# Zirconium vacancies in crystals that contain oxygen: calculated maximum shift of a host atom and outward shift of the neighbours

The table below gives maximum shift of a host atom and outward shift of the neighbours for 13 zirconium vacancies in crystals that contain oxygen. All values were obtained from PBEsol calculations carried out in the unnamed plane-wave code.

\begin{tabular}{lrrrr}
\hline
crystal & crystal structure & defect & max. shift of a host atom (Å) & mean outward shift of neighbours (Å) \\
\hline
ZrTiO4 & P2/c & Zr vacancy, cell of 35 atoms & 1.34 & 0.31 \\
Zr2HfTiO8 & I-42m & Zr vacancy, cell of 23 atoms & 1.25 & 0.42 \\
ZrTi3O8 & Pmm2 & Zr vacancy, cell of 47 atoms & 1.13 & 0.36 \\
ZrO2 & P2\_1/c & Zr vacancy, cell of 23 atoms & 0.76 & 0.22 \\
Sr2ZrTiO6 & I4/m & Zr vacancy, cell of 39 atoms & 0.62 & 0.03 \\
ZrHf2TiO8 & P-42m & Zr vacancy, cell of 47 atoms & 0.34 & 0.19 \\
ZrHfO4 & I-4m2 & Zr vacancy, cell of 29 atoms & 0.27 & 0.21 \\
ZrHfSi2O8 & I-4m2 & Zr vacancy, cell of 47 atoms & 0.25 & 0.14 \\
Y2Zr2O7 & Fd-3m & Zr vacancy, cell of 43 atoms & 0.24 & 0.13 \\
Zr3GeO8 & I-42m & Zr vacancy (8-fold site), cell of 47 atoms & 0.23 & 0.16 \\
ZrTiGe2O8 & Immm & Zr vacancy, cell of 47 atoms & 0.23 & 0.04 \\
Ba4Zr3SnO12 & P4/mmm & Zr vacancy (site 1 of 2), cell of 39 atoms & 0.16 & 0.07 \\
Zr4O & R-3 & Zr vacancy (14-fold site), cell of 29 atoms & 0.15 & 0.10 \\
\hline
\end{tabular}

Crystals with a larger maximum shift of a host atom tend to have a larger outward shift of the neighbours as well, although the trend is not strict. An example that departs from the trend is the Zr vacancy in Sr2ZrTiO6. Its maximum shift of a host atom of 0.62 Å lies above the 0.23 Å of the Zr vacancy in Zr3GeO8, yet its outward shift of the neighbours is smaller: 0.03 Å against 0.16 Å.